**Work function and net spin moment per atom across sheets that contain iron**

We calculated the work function and net spin moment per atom for 10 sheets that contain iron, using rev-vdW-DF2 in VASP, and collected the results in the table that follows.

```
crystal            form  work function (eV)  net moment per atom (μB)
FeH2O2     single layer               2.015                     0.805
Ga2FeS4        2 layers               4.519                     0.540
MnFeTe2        4 layers               4.565                     0.951
MnFeSe2        2 layers               4.580                     0.598
FeBiSbTe4      2 layers               4.599                     0.548
FeI2           4 layers               5.149                     1.333
MnFeP2S6       2 layers               5.322                     0.795
FePS3      single layer               5.485                     0.752
FeCl2          3 layers               5.695                     1.333
LiFeI4         2 layers               5.919                     0.730
```

LiFeI4 comes out with the largest work function in the table, 5.919 eV, while FeH2O2 has the smallest, 2.015 eV. In this table the net spin moment per atom and the work function don't show any clear relation to each other. FeH2O2 and MnFeP2S6 have nearly the same net spin moment per atom, 0.805 μB and 0.795 μB, yet their work functions are clearly apart, at 2.015 eV and 5.322 eV.